A table of density of states near the Fermi level and work function for films with (100) faces that contain silicon

Here, 19 films with (100) faces that contain silicon are listed with their density of states near the Fermi level and work function. Each value was computed with LDA in VASP. These calculations start from structures that had already been relaxed with PBEsol.

| crystal | crystal structure | film | DOS within 0.2 eV of the Fermi level (states/eV per atom) | work function (eV) |
|---|---|---|---|---|
| LaFeSi(100) | P4/nmm | 10.1 Å | 1.3 | 3.4 |
| ZrCo2Si2(100) | I4/mmm | 3.7 Å | 0.9 | 4.9 |
| Th5Mn4Pd6Si10(100) | – | 10 Å, Mn at the surface | 0.8 | 4.2 |
| HfCoNiSi2(100) | I-4m2 | 7.4 Å | 0.8 | 4.7 |
| Ti2SiGe(100) | C2/m | 8.7 Å | 0.8 | 4.0 |
| Hf2TaSi2(100) | – | 14 Å, Hf at the surface | 0.7 | 4.2 |
| TiSi2(100) | Fddd | 4.8 Å | 0.6 | 4.2 |
| CoRuSiGe(100) | P2_1 | 13.9 Å | 0.6 | 4.6 |
| TiVSi2Ge2(100) | C2 | 4.2 Å | 0.6 | 4.6 |
| TiNiSi2(100) | Pmn2_1 | 3.8 Å | 0.6 | 4.7 |
| NbWSi4(100) | C2/m | 12.0 Å | 0.5 | 4.4 |
| TiTaSi2Ge2(100) | C2 | 10.6 Å | 0.5 | 4.5 |
| WMoSi4(100) | C2/m | 11.7 Å | 0.4 | 4.7 |
| CoNiSi4(100) | Pmmn | 7.5 Å | 0.4 | 5.2 |
| Ni2SiGe(100) | P2_1 | 9.2 Å | 0.4 | 4.9 |
| PtSi(100) | Pnma | 8.4 Å | 0.4 | 5.2 |
| Si4GeC(100) | Imm2 | 7.2 Å | 0.3 | 5.0 |
| Si4Ge2SnC3(100) | I-4m2 | 6.9 Å | 0.2 | 4.8 |
| Pt2SiGe(100) | Pmma | 4.9 Å | 0.2 | 5.1 |

The columns for work function and density of states near the Fermi level show a trend. The density of states near the Fermi level mostly decreases as the work function increases. The trend does not hold for ZrCo2Si2(100) and NbWSi4(100). ZrCo2Si2(100) has a work function of 4.9 eV, while NbWSi4(100) has 4.4 eV. However, ZrCo2Si2(100) has a density of states near the Fermi level of 0.9 states/eV per atom, which is higher than the 0.5 states/eV per atom of NbWSi4(100). HfCoNiSi2(100) and TiSi2(100) also do not follow the tendency. Of the two, HfCoNiSi2(100) has the larger work function, 4.7 eV compared with 4.2 eV. Its density of states near the Fermi level, however, is higher. It is 0.8 states/eV per atom for HfCoNiSi2(100) and 0.6 states/eV per atom for TiSi2(100).